### Computed formation energy and net spin moment per atom: crystals of three elements

PBEsol calculations in GPAW give the formation energy and net spin moment per atom shown below for 13 crystals of three elements. The mean atomic mass is not a calculated result but follows from the formula.

```
crystal             formation energy (eV/atom)  net moment per atom (μB)  mean atomic mass (u)
MnNiF6 (R-3)                             -2.04                      0.62                  28.5
Ni2RhRu (P3m1)                            0.10                      0.11                  80.3
CoNiRu2 (Pmm2)                            0.12                      0.45                  79.9
Fe9Pd2Pt (Cmmm)                           0.05                      2.06                  75.9
FeAuTe2 (Cm)                              0.15                      0.00                 127.0
MnAl4Ni3 (P4/mmm)                        -0.56                      0.24                  42.4
ZrTiSe4 (P4/mmm)                         -0.88                      0.09                  75.8
SrMnBi2 (P4/nmm)                         -0.32                      0.00                 140.1
Al3CoPt4 (P3m1)                          -0.52                      0.16                 115.0
MgCo2O3 (Cmc2_1)                         -1.27                      0.99                  31.7
Ta4VN5 (I4/m)                            -1.08                      0.13                  84.5
LiFeSe2 (I4_1/amd)                       -0.49                      0.65                  55.2
NbVO4 (I4_1md)                           -2.56                      0.33                  34.6
```

Mean net spin moment per atom: 0.90 μB for the 3 crystals that contain iron, 0.31 μB for the others. Crystals whose net spin moment per atom is larger tend to have a lower mean atomic mass. This does not hold for Fe9Pd2Pt and NbVO4. Although Fe9Pd2Pt has the larger net spin moment per atom (2.06 μB against 0.33 μB), its mean atomic mass of 75.9 u is higher than the 34.6 u of NbVO4. Likewise, Al3CoPt4 has a larger net spin moment per atom than ZrTiSe4 (0.16 μB versus 0.09 μB) but a higher mean atomic mass (115.0 u versus 75.8 u).